Results for gallium-doped crystals: distance to the site's neighbours, change in volume per atom and substitution energy

The distance to the site's neighbours, change in volume per atom and substitution energy of 15 gallium-doped crystals follow, all computed in the unnamed code with PBE.

| crystal | crystal structure | defect | mean distance to neighbours (Å) | change in volume (%) | substitution energy (eV) |
|---|---|---|---|---|---|
| Mo3B2 | P4/mbm | Ga-doped, cell of 30 atoms | 2.1528 | 2.916 | 2.1 |
| Mg3ZnO4 | P2/m | Ga-doped, cell of 32 atoms | 2.1316 | 1.621 | 1.2 |
| WSiC2 | P6_3mc | Ga-doped, cell of 32 atoms | 2.0740 | 1.516 | 1.1 |
| TiCoSi | P-62m | Ga-doped, cell of 27 atoms | 2.5427 | 0.810 | 1.2 |
| TaSiC2 | P3m1 | Ga-doped, cell of 48 atoms | 2.0635 | 0.750 | 1.4 |
| TiPt3Si4 | Pm | Ga-doped, cell of 32 atoms | 2.6854 | 0.617 | 0.0 |
| Ge2BiSb3Te8 | P1 | Ga-doped, cell of 28 atoms | 3.0067 | 0.488 | -0.3 |
| NiSi2 | fluorite | Ga-doped, cell of 24 atoms | 2.4125 | 0.381 | -0.1 |
| MgAlAu2 | P6_3/mmc | Ga-doped, cell of 32 atoms | 2.6940 | 0.260 | 0.3 |
| AlPt | P2_13 | Ga-doped, cell of 32 atoms | 2.6522 | 0.199 | 0.8 |
| Ge3SnC4 | Pm | Ga-doped, cell of 32 atoms | 2.0612 | 0.187 | -0.4 |
| ZrSi2 | Cmcm | Ga-doped, +1.2% biaxial strain in the (001) plane, cell of 30 atoms | 2.7636 | 0.164 | 0.0 |
| TiTaAlC | P-3m1 | Ga-doped, cell of 32 atoms | 2.9738 | -0.117 | -0.1 |
| HgS | wurtzite | Ga-doped, cell of 36 atoms | 2.3548 | -0.489 | -0.9 |
| CdHg2Te3 | C2 | Ga-doped, cell of 24 atoms | 2.6764 | -1.042 | 0.3 |

Crystals with a larger change in volume per atom tend to have a higher substitution energy as well. Compare Ga-doped Ge2BiSb3Te8 with Ga-doped CdHg2Te3: the change in volume per atom of Ga-doped Ge2BiSb3Te8 is larger at 0.488 % (against -1.042 %), but its substitution energy of -0.3 eV is lower than the 0.3 eV of Ga-doped CdHg2Te3.

Each defect is neutral. Atoms removed or added are exchanged with the pure elements.